Calculated minimum optical phonon frequency, lattice parameter a and maximum zone-centre phonon frequency without LO shift for crystals of space group Pmm2

I ran PBEsol calculations in the unnamed code for 12 crystals of space group Pmm2, and the table collects the resulting minimum optical phonon frequency, lattice parameter a and maximum zone-centre phonon frequency without LO shift. Unlike the other values, the mean atomic mass comes straight from the chemical formula.

```
crystal     min. optical phonon at Γ (cm⁻¹)  a (Å)  mean atomic mass (u)  max. phonon at Γ, no LO shift (cm⁻¹)
Ti3MoSi4                             123.27   2.98                    44                                   434
Ti3TaSi4                             104.52   2.87                    55                                   422
BaSrTi2O6                             22.94   3.92                    42                                   768
Ti3NbSi4                             100.14   2.87                    44                                   422
Ti3WSi4                              120.44   2.95                    55                                   435
TiTaW2Si4                             41.34   2.98                    89                                   422
BaTi2PbO6                            −39.94   3.92                    54                                   765
BaCaTi2O6                            −65.25   3.88                    37                                   790
ZrSnPb2O6                            −80.14   4.12                    72                                   752
TiTaV2Si4                            129.49   2.91                    55                                   444
TiTaMo2Si4                            38.24   2.98                    67                                   421
ZnBeTeSe                              80.74   3.95                    70                                   488
```

- BaTi2PbO6 and ZnBeTeSe have almost the same lattice parameter a, 3.92 Å and 3.95 Å, but clearly different minimum optical phonon frequencies: −39.94 cm⁻¹ and 80.74 cm⁻¹.
- Crystals with a larger lattice parameter a mostly turn out to have a lower minimum optical phonon frequency.
- Ti3MoSi4 and Ti3NbSi4 break the pattern. With 2.98 Å, Ti3MoSi4 has the larger lattice parameter a (against 2.87 Å for Ti3NbSi4), while its minimum optical phonon frequency of 123.27 cm⁻¹ is higher than the 100.14 cm⁻¹ of Ti3NbSi4.
- The 7 crystals that contain silicon have a mean lattice parameter a of 2.93 Å, the others one of 3.96 Å.

Any minus sign in the phonon column should be read as an imaginary frequency, and I take it as a sign that the structure is unstable in this form.